# Computed electron affinity, mean nearest-neighbour distance and band gap for films with (11-20) faces

For 17 films with (11-20) faces, the electron affinity, mean nearest-neighbour distance and band gap were calculated with PBEsol in the unnamed code and are given below.

```
crystal,crystal structure,film,electron affinity (eV),mean nearest-neighbour distance (Å),band gap (eV)
Ga4SbAsP2(11-20),R3m,6.0 Å,4.91,2.405,0.17
InCuO2(11-20),R-3m,8.3 Å,4.30,1.891,0.30
Mg3N2(11-20),R-3c,8.1 Å,2.55,2.042,0.44
NaBiS2(11-20),R-3m,6.1 Å,4.01,2.757,0.51
AlGaPN(11-20),R3m,6.9 Å,4.20,1.921,0.63
GaIn3N4(11-20),R3m,6.9 Å,4.65,2.020,0.72
SnPb4Se5(11-20),R-3m,8.6 Å,3.75,2.827,0.79
CdHgTeS(11-20),R3m,8.7 Å,4.45,2.551,0.92
Sc3AlN4(11-20),R-3m,6.2 Å,2.67,2.000,1.03
Zn2Cd2TeS3(11-20),P3m1,10.1 Å,3.99,2.393,1.17
MgHgTe2(11-20),R3m,9.2 Å,4.07,2.754,1.31
Al3Ga2SbAs4(11-20),R3m,4.1 Å,3.77,2.420,1.60
MgGaInO4(11-20),R3m,5.0 Å,4.19,1.944,1.63
MgZnO2(11-20),R3m,6.5 Å,3.61,1.902,1.93
MgHfIn2O6(11-20),P-3m1,3.5 Å,4.11,2.026,2.12
Zn4CdS5(11-20),R3m,7.7 Å,3.85,2.289,2.20
SrTa2O6(11-20),P-31m,7.9 Å,3.32,1.974,4.24
```

SnPb4Se5(11-20) has the largest mean nearest-neighbour distance in the table (2.827 Å), and InCuO2(11-20) has the smallest mean nearest-neighbour distance (1.891 Å). Mean nearest-neighbour distance and band gap show no consistent trend with respect to each other here. For InCuO2(11-20) and MgZnO2(11-20) the mean nearest-neighbour distance nearly matches (1.891 Å, 1.902 Å), while the band gap clearly does not (0.30 eV, 1.93 eV).